Effective electron mass and band gap of crystals that contain tellurium from calculation

Using VASP with rev-vdW-DF2, we calculated the effective electron mass and band gap of 8 crystals that contain tellurium, and the results are collected in the table. All crystal structures had been relaxed with PBEsol before these calculations. Mean atomic mass is not a calculated result but follows from the chemical formula.

| crystal | structure | mean atomic mass (u) | electron mass (mₑ) | band gap (eV) |
|---|---|---|---|---|
| KLiTe | P4/nmm | 58 | 0.24 | 2.5 |
| MgGa2TeSe3 | P1 | 75 | 0.17 | 1.6 |
| MgGa2Te2Se2 | C2 | 82 | 0.17 | 1.4 |
| Mg3CdTe4 | Pm | 87 | 0.15 | 1.8 |
| Mg2ZnCdTe4 | Pm | 92 | 0.13 | 1.5 |
| MgGa2Te4 | I-4 | 96 | 0.39 | 1.3 |
| MgZn2CdTe4 | Pm | 97 | 0.10 | 1.0 |
| ZnPbTe2 | R3m | 132 | 0.38 | 0.4 |

Across the table, mean atomic mass mostly falls as band gap increases, so a larger band gap tends to mean a lower mean atomic mass. For Mg3CdTe4 (band gap 1.8 eV, mean atomic mass 87 u) and MgGa2TeSe3 (band gap 1.6 eV, mean atomic mass 75 u), the tendency fails: the larger band gap belongs to Mg3CdTe4, yet its mean atomic mass is higher. Crystals that contain zinc, 3 in all, reach a mean band gap of 1.0 eV. The remaining ones come to 1.7 eV. Values of band gap range from 0.4 eV for ZnPbTe2 up to 2.5 eV for KLiTe. Whether every one of these crystals can be made is not shown by calculations like these, and some exist only on paper.